**Survey of minimum direct gaps across crystals that contain indium**

The minimum direct gaps tabulated here were calculated for 8 crystals that contain indium. The calculations used PBE+D3(BJ) and were run in Quantum ESPRESSO. The crystal structures were relaxed beforehand with PBE, a different method from the one used for the values here. Of the quantities tabulated, only the mean atomic mass is obtained from the formula rather than calculated.

| crystal | structure | mean atomic mass (u) | minimum direct gap (eV) |
|---|---|---|---|
| AlGaIn2Se6 | Cm | 80.02 | 0.699 |
| AlGaIn2S6 | Cm | 51.87 | 1.297 |
| AlInCu2O4 | P-3m1 | 41.61 | 1.227 |
| AlGa2InO6 | R3 | 37.72 | 2.544 |
| InGaZnO4 | R3m | 44.85 | 1.121 |
| AlGaIn2O6 | Cm | 42.23 | 1.415 |
| AlInCdO4 | R3m | 45.46 | 1.071 |
| GaInCdO4 | R3m | 51.56 | 0.610 |

The minimum direct gap ranges from 0.610 eV for GaInCdO4 up to 2.544 eV for AlGa2InO6. The minimum direct gap and the mean atomic mass broadly move in opposite directions: entries whose minimum direct gap is larger mostly have a mean atomic mass that is lower. One departure from the trend involves AlGaIn2S6 and InGaZnO4. The minimum direct gap is 1.297 eV for AlGaIn2S6 and 1.121 eV for InGaZnO4, whereas the mean atomic mass is 51.87 u and 44.85 u respectively, so the mean atomic mass of AlGaIn2S6 is higher despite its larger minimum direct gap. In the series AlGaIn2O6 1.415 eV, AlGaIn2S6 1.297 eV, AlGaIn2Se6 0.699 eV, where one element is swapped for the next one down its group, every step brings a drop in the minimum direct gap.